Below, the band gaps of 7 crystals of space group Imm2 that contain tellurium are shown. These values were obtained from PBEsol calculations in CP2K 2026.2. Before these calculations, the structures had been relaxed with PBE. The mean atomic mass is fixed by the formula. It is not obtained from the calculations.

```
crystal     band gap (eV)  mean atomic mass (u)
ScInTeS2             1.48                    70
InAsTeS2             0.18                    76
Nb2TeC               0.00                    81
InSbTeS2             0.15                    86
Sc2GeTe3Se           0.18                    89
Zn2CrTe3             0.00                    94
InBiTeS2             1.13                   103
```

For InAsTeS2 0.18 eV, InSbTeS2 0.15 eV, InBiTeS2 1.13 eV, a single element moves down its group. The band gap does not follow a single direction. For these crystals, the mean atomic mass cannot be told from the band gap. No clear relation is found. The crystals that contain indium number 4. A mean band gap of 0.73 eV is found for them, against 0.06 eV for the rest.